Table of lattice parameter a and density for crystals of space group Aem2

This table covers 13 crystals of space group Aem2. It gives their lattice parameter a and density, calculated with PBEsol. The program was GPAW 26.7.0.

```
crystal     a (Å)  density (g/cm³)
WMoSi2Ge2    9.20             9.43
GaAgTe2      8.81             6.00
ZnCu2PbTe4   8.74             6.59
ZnCu2GeTe4   8.45             6.06
TiZnCu2Te4   8.44             5.84
AlIn3SbP3    8.41             4.70
ZnCu2SiTe4   8.36             5.81
SiGe5Sn2     8.32             5.19
AlIn3AsP3    8.24             4.55
CaZrTiPbO6   7.93             6.13
ZnCu2GeSe4   7.88             5.60
CuAg2AsS4    7.74             4.89
LiGa2CuS4    7.64             3.63
```

There is a positive tendency. Where the density is higher, the lattice parameter a is mostly larger too. Not every pair fits. For CaZrTiPbO6 the density is 6.13 g/cm³ and the lattice parameter a is 7.93 Å. For AlIn3SbP3 they are 4.70 g/cm³ and 8.41 Å. The lattice parameter a of CaZrTiPbO6 is smaller, although its density is higher.

The tendency also fails for ZnCu2GeSe4 compared with AlIn3AsP3. ZnCu2GeSe4 has the higher density (5.60 g/cm³ against 4.55 g/cm³). Its lattice parameter a is nevertheless smaller (7.88 Å against 8.24 Å). Split the table. The 3 crystals that contain silicon average 8.63 Å in lattice parameter a. The others average 8.23 Å. These calculations do not show whether all of these crystals can be made. Some exist only on paper.